# Density of states near the Fermi level and maximum shift of a host atom of point defects in crystals that contain niobium

The table lists density of states near the Fermi level and maximum shift of a host atom for 18 point defects in crystals that contain niobium. All values were calculated with PBEsol in Quantum ESPRESSO 7.5.

```
crystal	crystal structure	defect	DOS within 0.4 eV of the Fermi level (states/eV per atom)	max. shift of a host atom (Å)
TiNbAlC	P-3m1	Ti interstitial, cell of 33 atoms	0.451	1.71
NbS2	–	S vacancy, sheet, cell of 35 atoms	0.543	0.55
TiNbC2	P4/mmm	O interstitial, cell of 33 atoms	0.305	0.29
Nb2CS	P6_3/mmc	N interstitial, cell of 33 atoms	0.453	0.14
Hf2NbN3	Immm	Hf vacancy, cell of 29 atoms	0.325	0.14
Ti2Nb2CN3	Cmmm	Ti vacancy, cell of 31 atoms	0.336	0.14
ZrNbCN	P4/mmm	C vacancy, cell of 31 atoms	0.366	0.13
TaNbAl6	C2/m	C interstitial, cell of 25 atoms	0.226	0.13
TaNb3C4	Pm-3m	C vacancy (next to 6 Nb), cell of 31 atoms	0.362	0.11
NbN	NiAs type	Nb vacancy, cell of 35 atoms	0.265	0.11
NbMoCN	P3m1	Nb vacancy, cell of 35 atoms	0.305	0.09
Hf2Ti2NbN5	Cm	Ti-on-Hf antisite (site 2 of 2), cell of 30 atoms	0.385	0.07
TaNbC2	P4/mmm	Ta vacancy, cell of 31 atoms	0.322	0.07
ZrNb3C2N2	P3m1	C vacancy (next to 3 Nb and 3 Zr), cell of 31 atoms	0.391	0.06
TiNb7N8	Pmm2	N vacancy (site 1 of 4), cell of 31 atoms	0.315	0.05
Nb3Pt	Pm-3n	Pt vacancy, cell of 31 atoms	1.083	0.04
Nb6CN2	P-3m1	N vacancy, cell of 35 atoms	0.543	0.03
Ti2TaNbC4	R3m	Nb-on-Ti antisite (site 2 of 2), cell of 32 atoms	0.305	0.02
```

No clear link between maximum shift of a host atom and density of states near the Fermi level appears here. Of all entries, the Pt vacancy in Nb3Pt shows the highest density of states near the Fermi level (1.083 states/eV per atom) and the C interstitial in TaNbAl6 the lowest (0.226 states/eV per atom).